What follows is a table of bulk modulus and Young's modulus for 7 crystals that contain nickel, computed with PET-OMat-S in UPET 0.3.1.

| crystal | structure | bulk modulus (GPa) | Young's modulus (GPa) |
|---|---|---|---|
| Al6Co2NiIr3 | P-3m1 | 193.0 | 141.1 |
| NiPtRh2Pb8 | P422 | 69.7 | 55.6 |
| Co2Ni2Si7Ge | Fmm2 | 146.9 | 124.7 |
| Co3Ni2Pd2 | R3m | 186.2 | 213.2 |
| NiRu3 | P-6m2 | 262.7 | 350.8 |
| Co3NiAu2Sn2 | Fmmm | 145.3 | 156.1 |
| TiNi4W | C2/m | 203.8 | 205.5 |

There is a tendency for a higher Young's modulus to go with a higher bulk modulus. It is a tendency, not a strict rule. Compare Co3Ni2Pd2 with Al6Co2NiIr3: the Young's modulus is 213.2 GPa for Co3Ni2Pd2 and 141.1 GPa for Al6Co2NiIr3, so Co3Ni2Pd2 has the higher Young's modulus. Even so, its bulk modulus of 186.2 GPa is lower than the 193.0 GPa of Al6Co2NiIr3. The Young's modulus ranges from 55.6 GPa for NiPtRh2Pb8 up to 350.8 GPa for NiRu3. Keep in mind that calculations like these don't tell us whether all of these crystals can actually be made. Some of them exist only on paper.